# Calculated band gap, ionisation energy and surface energy of films that contain carbon

This table holds calculated band gap, ionisation energy and surface energy for 6 films that contain carbon. The calculations were done in the unnamed plane-wave code at the r2SCAN level.

```
crystal        crystal structure    film  band gap (eV)  ionisation energy (eV)  surface energy (J/m²)
HfSi4C5(100)                 I-4   7.1 Å           0.15                   5.240                  3.710
Si2GeC(11-20)               P3m1   6.8 Å           0.27                   4.624                  0.442
SiC(100)                    C2/m  14.9 Å           0.76                   4.260                  1.412
Mg2C(111)           antifluorite  15.7 Å           1.09                   3.012                  0.966
Al2CS(11-20)                 R3m   6.9 Å           1.43                   4.913                  1.313
Hf2CN4(11-20)              P-3m1   8.8 Å           2.28                   5.099                  1.508
```

The largest band gap in the table belongs to Hf2CN4(11-20), at 2.28 eV. The smallest belongs to HfSi4C5(100), at 0.15 eV. Knowing the ionisation energy of a crystal in this table tells little about its band gap.